### Calculated mean nearest-neighbour distance and density of crystals that contain oxygen

We consider here 16 crystals that contain oxygen, whose mean nearest-neighbour distance and density were computed with PET-OMAD-S in UPET and are listed in the table that follows. It should be borne in mind that the mean atomic mass follows from the formula rather than from the calculations.

```
crystal    structure  mean nearest-neighbour distance (Å)  mean atomic mass (u)  density (g/cm³)
Ba2TiPbO6      Fm-3m                               2.1714                 62.57            7.393
AlPO4         P6_3mc                               1.5626                 20.33            1.897
BaMgWMoO8        I-4                               1.9038                 47.45            5.760
BiVO4         I4_1/a                               1.8402                 53.99            7.129
WO3             Imma                               1.9033                 57.96            7.090
ZnO              R3m                               1.9705                 40.69            5.724
SrRu2O6        P-31m                               1.9934                 42.86            5.285
MgZn2O3         Imm2                               1.9700                 33.84            4.747
VIn2PO8         Amm2                               1.7046                 36.63            4.718
ZrTi2N2O        I4mm                               2.0965                 38.50            6.201
Al2GaInO6      P-3m1                               1.9168                 33.45            5.410
Zn2AgBiO4     Pmc2_1                               2.0487                 63.95            7.900
BaCaZr2O6       Cmmm                               2.1923                 45.59            5.437
SiO2          P2_1/c                               1.6170                 20.03            2.545
SeO2        P4_32_12                               1.6910                 36.99            4.325
La2SeO2        P-3m1                               2.5415                 77.76            6.344
```

The density is highest for Zn2AgBiO4, with 7.900 g/cm³, and lowest for AlPO4, with 1.897 g/cm³. A higher density tends to accompany a higher mean atomic mass in this table.

The tendency does not hold for ZrTi2N2O and BaCaZr2O6. Although the density of ZrTi2N2O is higher (6.201 g/cm³ as against 5.437 g/cm³), its mean atomic mass of 38.50 u is lower than the 45.59 u of BaCaZr2O6. BaCaZr2O6 has the heavier atoms, yet it is the less dense of the two. The explanation lies in the room they occupy: the volume per atom is 13.921 Å³ for BaCaZr2O6, against 10.309 Å³ for ZrTi2N2O. A similar departure is seen for Al2GaInO6 relative to SeO2: with a density of 5.410 g/cm³ against 4.325 g/cm³, Al2GaInO6 has the higher value, and yet its mean atomic mass is lower, 33.45 u compared with 36.99 u for SeO2. With a volume per atom of 14.203 Å³, against 10.266 Å³ for Al2GaInO6, SeO2 is the less dense crystal, and this difference accounts for the result despite the heavier atoms of SeO2.